For 11 crystals that contain fluorine, the volume per atom, density and formation energy were calculated with UPET at the PET-MAD-S 1.6+D3(BJ) level. The results are given in the table. The column for the mean atomic mass is given by the formula and does not depend on the calculations.

```
crystal     structure  volume per atom (Å³)  mean atomic mass (u)  density (g/cm³)  formation energy (eV/atom)
Li2ZrF6         P-31m                10.795                  24.3             3.74                      −3.728
CaF2             Pnma                12.147                  26.0             3.56                      −4.281
KAl2AgF8         Cmmm                12.343                  29.4             3.96                      −3.309
CuAgF4         P2_1/c                12.511                  41.2             5.47                      −1.519
SrCaF4         P4/mmm                14.698                  33.9             3.84                      −4.296
BaSrCa4F12       C2/m                14.782                  34.1             3.83                      −4.263
ScAuF4           Cmmm                15.762                  53.0             5.58                      −2.867
SrPbF4           R-3m                16.640                  61.8             6.17                      −3.460
BaSrF4         P4/nmm                17.781                  50.2             4.68                      −4.273
Cs2SnF6         Fm-3m                20.821                  55.4             4.42                      −3.040
K4SrSe2F2      P4/mmm                34.615                  48.9             2.35                      −1.920
```

- The extremes of the volume per atom are given by K4SrSe2F2 with 34.615 Å³ at the upper end and by Li2ZrF6 with 10.795 Å³ at the lower end.
- A higher mean atomic mass is, in most cases, accompanied by a larger volume per atom.
- SrPbF4 goes against this: its mean atomic mass is higher than that of K4SrSe2F2 (61.8 u against 48.9 u), yet its volume per atom is smaller (16.640 Å³ against 34.615 Å³).